Calculated values of density of states near the Fermi level and work function for 14 films with (010) faces are collected in the table. All calculations used PBE and were run in CP2K 2026.2. Geometries come from a separate, earlier relaxation with PBEsol.

```
crystal	crystal structure	film	DOS within 0.2 eV of the Fermi level (states/eV per atom)	work function (eV)
Ga2Fe3B10(010)	–	8 Å, Ga at the surface	0.21	4.53
PdSe2(010)	Pa-3	9.4 Å	0.41	4.80
HfTiW2O8(010)	Cmmm	3.4 Å	0.62	4.64
NiPtGe(010)	Pmmn	11.0 Å	0.61	4.99
HfTi3N4(010)	C2/m	7.6 Å	0.55	3.05
Ti2AlSi3(010)	Amm2	7.2 Å	0.61	4.19
TiSiGe(010)	P2_1/c	7.3 Å	0.78	3.81
TiW3(010)	Cmmm	4.5 Å	1.43	4.65
FeCo(010)	–	10 Å, Fe at the surface	0.84	4.78
AlGa(010)	Cm	8.9 Å	0.46	3.86
Sr2CuO3(010)	Immm	3.9 Å	0.65	3.36
ZrTiSiGe(010)	P2_1/m	7.4 Å	0.64	3.79
ZrSi(010)	Pnma	7.5 Å	0.45	3.66
CoNiB2(010)	Amm2	7.2 Å	0.59	4.92
```

Knowing the density of states near the Fermi level of a crystal in this set says little about its work function. NiPtGe(010) has the largest work function in the table, at 4.99 eV, and HfTi3N4(010) the smallest, at 3.05 eV.